## Calculated formation energy and volume per atom of crystals that contain palladium

Below are 12 crystals that contain palladium with their formation energy and volume per atom. The values come from PBE calculations run in SIESTA 5.4.2.

| crystal | structure | formation energy (eV/atom) | volume per atom (Å³) |
|---|---|---|---|
| Ni3PdSi8 | Cmmm | -0.2784 | 14.334 |
| Ca2PdCl2O2 | I4/mmm | -2.0020 | 17.648 |
| Ga2PdPt | P4/mmm | -0.5158 | 15.479 |
| CuPdSnBi | Pmm2 | -0.1022 | 21.773 |
| Co3PdSi2Ge2 | Pm | -0.3296 | 13.439 |
| PdSi | Pnma | -0.5017 | 15.154 |
| Cu2AuPdSn2 | I4mm | -0.1508 | 17.963 |
| PdPtGe2 | Pmn2_1 | -0.4379 | 16.961 |
| ZnNiAuPd | P4_222 | -0.2001 | 14.276 |
| Co2PdPtGe4 | Pm | -0.2392 | 15.208 |
| PdPtSi2 | Pmc2_1 | -0.5609 | 15.344 |
| Y5Pd2Bi | I4/mcm | -0.7162 | 26.467 |

Between the volume per atom and the formation energy, this table shows no clear connection.